For 17 point defects in crystals that contain oxygen, the table gives the distance to the site's neighbours and change in volume per atom that MACE-MPA-0 calculations in MACE 0.3.16 yield.

```
crystal    crystal structure                                            defect  mean distance to neighbours (Å)  change in volume (%)
Al4CdO7                 C2/c                                          6.25% Hg                           2.2121                  2.48
Mg3CuO4                Pm-3m                        Fe-doped, cell of 32 atoms                           2.1031                  1.02
WO3                     Im-3                                            25% Nb                           1.9818                  1.84
Tl2CO                   P3m1                         N-doped, cell of 36 atoms                           2.3439                  0.01
CsLiSO4                 P6_3                        Rb-doped, cell of 28 atoms                           3.1485                 −1.72
SiGeO4                I4_1md                        Al-doped, cell of 36 atoms                           1.8945                 −0.88
ZrO2                  P2_1/c                        In-doped, cell of 48 atoms                           2.2695                  0.91
Si3GeO8                 C2/m                        Ga-doped, cell of 36 atoms                           1.9462                  1.72
LuGaO3                  P3m1  25% Zr, −3.6% biaxial strain in the (0001) plane                           2.1302                  3.22
BaZn2O3                 Immm                                            25% In                           2.2120                  6.61
ZrHfGe2O8                I-4                        Al-doped, cell of 24 atoms                           1.8178                  0.16
TiO                    P-62m                                          16.7% Pb                           2.6016                 17.98
ZrHfO4                 P-4m2                                           12.5% Y                           2.2582                  1.52
LiAlO2                  P3m1                        Co-doped, cell of 36 atoms                           1.9977                  0.51
GaFeSb2O6                 R3                        Ge-doped, cell of 30 atoms                           1.9127                 −0.70
LiNbO3                   R3c                        Ca-doped, cell of 40 atoms                           2.3370                  2.39
CeO2                fluorite                         N-doped, cell of 24 atoms                           2.3544                  0.33
```

Across the table, the change in volume per atom and the distance to the site's neighbours vary without any evident connection. The smallest change in volume per atom belongs to Rb-doped CsLiSO4 (−1.72 %), the largest change in volume per atom to TiO with 16.7% Pb (17.98 %).